Results for crystals of space group R-3m that contain oxygen: band gaps

Using VASP at the LAK level, we obtain the band gaps of 10 crystals of space group R-3m that contain oxygen, listed in the table. A relaxation with PBE precedes these calculations and fixes the structures. Unlike the other columns, the mean atomic mass results from the formula alone.

| crystal | mean atomic mass (u) | band gap (eV) |
|---|---|---|
| Mg3CdO4 | 31.2 | 2.9 |
| Li2MgMn3O8 | 23.6 | 2.0 |
| KBiO2 | 70.0 | 1.4 |
| KAsO2 | 36.5 | 0.7 |
| ZnCdO2 | 52.4 | 0.7 |
| KSbO2 | 48.2 | 0.5 |
| Ag2PtO2 | 88.6 | 0.0 |
| CoPtO2 | 71.5 | 0.0 |
| CuAuO2 | 73.1 | 0.0 |
| MgPtO2 | 62.8 | 0.0 |

The series KAsO2 0.7 eV, KSbO2 0.5 eV, KBiO2 1.4 eV replaces one element by its heavier group neighbours, and the band gap goes up and down along the way. The table shows a tendency for the mean atomic mass to decrease as the band gap increases. A case that does not fit is the comparison of KBiO2 (band gap 1.4 eV, mean atomic mass 70.0 u) with KSbO2 (band gap 0.5 eV, mean atomic mass 48.2 u), where the larger band gap is accompanied by a higher mean atomic mass.